Results for crystals of space group R3m that contain carbon: elastic constant C11 and density

This table records the elastic constant C11 and density obtained for 9 crystals of space group R3m that contain carbon. All values were calculated with PET-MAD-S 1.6 in UPET.

| crystal | C11 (GPa) | density (g/cm³) |
|---|---|---|
| HfNb4C2N3 | 420.5 | 9.1 |
| ZrNb4C2N3 | 415.4 | 7.7 |
| TiNb4C2N3 | 377.0 | 7.4 |
| HfTa2NbC4 | 453.1 | 12.4 |
| Ge5Sn4C | 76.8 | 5.5 |
| TiNbGeC | 252.0 | 6.7 |
| Ge2Sn3PbC2 | 100.0 | 6.7 |
| HfTaSiC | 274.1 | 11.4 |
| TiWMoC2 | 389.6 | 10.0 |

The calculated elastic constant C11 was highest for HfTa2NbC4 (453.1 GPa) and lowest for Ge5Sn4C (76.8 GPa). A higher elastic constant C11 generally went together with a higher density. Against this tendency, the density of ZrNb4C2N3 (7.7 g/cm³) was lower than that of HfTaSiC (11.4 g/cm³), even though its elastic constant C11 was higher (415.4 GPa against 274.1 GPa). Averaged over the 3 crystals that contain germanium, the elastic constant C11 was 142.9 GPa. For the remaining crystals the mean was 388.3 GPa.